## Computed density, elastic constant C33 and Poisson's ratio of crystals that contain tellurium

For 11 crystals that contain tellurium, the density, elastic constant C33 and Poisson's ratio given below were computed with UPET at the PET-OMat-S+D3(BJ) level.

| crystal | structure | density (g/cm³) | C33 (GPa) | Poisson's ratio |
|---|---|---|---|---|
| CsPt2Te3 | R-3m | 7.82 | 22 | 0.27 |
| Al2TeSe | P3m1 | 3.96 | 36 | 0.31 |
| Ga4TeSeS2 | P3m1 | 4.73 | 38 | 0.24 |
| BiSbTe3 | R3m | 7.21 | 42 | 0.29 |
| Cd2Sb2Te5 | P-3m1 | 6.92 | 52 | 0.31 |
| Mg3TeSe2 | I-4m2 | 3.53 | 52 | 0.37 |
| MgCd2Te2Se | P3m1 | 5.06 | 67 | 0.36 |
| CdTe | wurtzite | 5.74 | 68 | 0.36 |
| Cd3TeSeS | P3m1 | 5.43 | 76 | 0.37 |
| Hg3TeSeS | P3m1 | 7.73 | 77 | 0.38 |
| ZnCd2Te2Se | P3m1 | 5.68 | 79 | 0.35 |

Within this table, no clear relation between the density and the Poisson's ratio is apparent. CsPt2Te3 and Hg3TeSeS are almost identical in density, with 7.82 g/cm³ and 7.73 g/cm³, but differ markedly in Poisson's ratio: 0.27 against 0.38. For the 7 entries that contain selenium, the mean density amounts to 5.16 g/cm³, as against 6.92 g/cm³ for the rest. The highest density in the table, 7.82 g/cm³, belongs to CsPt2Te3, and the lowest, 3.53 g/cm³, to Mg3TeSe2.